## Calculated density, formation energy and volume per atom of crystals that contain tellurium

Here we list 7 crystals that contain tellurium together with their density, formation energy and volume per atom. The values are results of r2SCAN+D3(BJ) calculations that we run in VASP 6.6.1.

| crystal | structure | density (g/cm³) | formation energy (eV/atom) | volume per atom (Å³) |
|---|---|---|---|---|
| LaTe2 | Pa-3 | 5.63 | -1.26 | 38.76 |
| SiTe2 | Ibam | 4.52 | -0.04 | 34.71 |
| Sb2Te2S | Cm | 5.74 | -0.14 | 30.73 |
| Hf2NbTe6 | P-31c | 7.72 | -0.79 | 29.04 |
| AsTe | NiAs type | 6.65 | 0.24 | 25.28 |
| ReTeSe | P6_3mc | 9.31 | 0.04 | 23.35 |
| TiTaTe2S2 | P-6m2 | 6.66 | -0.91 | 22.77 |

As a rule, where the density is higher, the volume per atom is smaller. The tendency does not hold for LaTe2 and SiTe2. With 5.63 g/cm³ against 4.52 g/cm³, LaTe2 has the higher density, yet its volume per atom (38.76 Å³) is larger than that of SiTe2 (34.71 Å³). Heavier atoms explain why LaTe2 beats SiTe2 in density despite a larger volume per atom. The mean atomic masses are 131.37 u for LaTe2 and 94.43 u for SiTe2. The table places ReTeSe at one end of the density range, with 9.31 g/cm³, and SiTe2 at the other, with 4.52 g/cm³. LaTe2 and Sb2Te2S show that a similar density (5.63 g/cm³ and 5.74 g/cm³) can go with clearly different volumes per atom (38.76 Å³ and 30.73 Å³).